Calculated elastic constant C12 and volume per atom for crystals of space group I4/mmm

The table below lists elastic constant C12 and volume per atom for 14 crystals of space group I4/mmm, calculated with PBEsol in VASP.

```json
[
  {"crystal": "TaAl3", "C12 (GPa)": 103, "volume per atom (Å³)": 15.597},
  {"crystal": "Zr4TaC5", "C12 (GPa)": 161, "volume per atom (Å³)": 12.343},
  {"crystal": "Ti2RuMo2", "C12 (GPa)": 114, "volume per atom (Å³)": 14.822},
  {"crystal": "SnPb2SeS2", "C12 (GPa)": 61, "volume per atom (Å³)": 25.818},
  {"crystal": "Al3Mo", "C12 (GPa)": 189, "volume per atom (Å³)": 14.862},
  {"crystal": "FeCo4", "C12 (GPa)": 75, "volume per atom (Å³)": 10.545},
  {"crystal": "Hg", "C12 (GPa)": 36, "volume per atom (Å³)": 24.069},
  {"crystal": "Cu2CN2", "C12 (GPa)": 77, "volume per atom (Å³)": 11.894},
  {"crystal": "SrAl4", "C12 (GPa)": 49, "volume per atom (Å³)": 21.801},
  {"crystal": "Mg3Zn2Se5", "C12 (GPa)": 41, "volume per atom (Å³)": 19.500},
  {"crystal": "Pb5Se3S2", "C12 (GPa)": 59, "volume per atom (Å³)": 27.358},
  {"crystal": "Sn4PbTe4Se", "C12 (GPa)": 56, "volume per atom (Å³)": 30.540},
  {"crystal": "VAl3", "C12 (GPa)": 101, "volume per atom (Å³)": 14.419},
  {"crystal": "SrCo2Si2", "C12 (GPa)": 69, "volume per atom (Å³)": 15.928}
]
```

Crystals with a larger volume per atom mostly have a lower elastic constant C12. Al3Mo and FeCo4 run against this tendency. Al3Mo has the larger volume per atom, 14.862 Å³ against 10.545 Å³, yet its elastic constant C12 is higher: 189 GPa against 75 GPa.

A similar volume per atom does not mean a similar elastic constant C12: Ti2RuMo2 and Al3Mo have 14.822 Å³ and 14.862 Å³, but 114 GPa and 189 GPa. The 4 crystals that contain selenium have a mean elastic constant C12 of 54 GPa. The others average 97 GPa. The highest elastic constant C12 in the table belongs to Al3Mo at 189 GPa, the lowest to Hg at 36 GPa.